Listed here are 11 crystals of space group Pm with their volume per atom and density. These are calculated values, obtained with PET-OMat-S in UPET, not measurements. The mean atomic mass listed here follows from the formula alone and is not an output of the calculations.

| crystal | volume per atom (Å³) | density (g/cm³) | mean atomic mass (u) |
|---|---|---|---|
| Zn3CdS4 | 21.613 | 4.195 | 54.60 |
| Al3Ga4InSb6As2 | 29.145 | 4.825 | 84.69 |
| Al2Ga3In5As10 | 26.560 | 4.959 | 79.32 |
| MgCd2HgSe2S2 | 27.422 | 5.085 | 83.97 |
| ZrSn2N4 | 17.194 | 5.307 | 54.95 |
| Zr4Nb2C3N3 | 12.082 | 7.201 | 52.40 |
| NiPd3Si3Ge | 14.756 | 7.523 | 66.85 |
| NbCr2RuCN | 11.321 | 7.920 | 54.00 |
| Zr3Hf3C2N4 | 12.213 | 10.075 | 74.10 |
| CuAu3Pd2Si3Sb | 17.430 | 10.225 | 107.33 |
| CoPtSiGe | 14.384 | 10.238 | 88.68 |

As a rule, crystals with a higher density have a smaller volume per atom, though the tendency is not strict. CuAu3Pd2Si3Sb and Zr4Nb2C3N3 show an exception. The density is higher for CuAu3Pd2Si3Sb (10.225 g/cm³, against 7.201 g/cm³ for Zr4Nb2C3N3), yet the volume per atom of CuAu3Pd2Si3Sb is larger: 17.430 Å³ against 12.082 Å³.

CuAu3Pd2Si3Sb is denser than Zr4Nb2C3N3 even though it has the larger volume per atom. The reason is that its atoms are heavier on average, 107.33 u against 52.40 u, and density is the mean atomic mass divided by the volume per atom. Of the crystals listed, Al3Ga4InSb6As2 has the largest volume per atom, at 29.145 Å³, and NbCr2RuCN has the smallest volume per atom, at 11.321 Å³. The 3 crystals that contain carbon have a mean volume per atom of 11.872 Å³. For the others the mean is 21.063 Å³.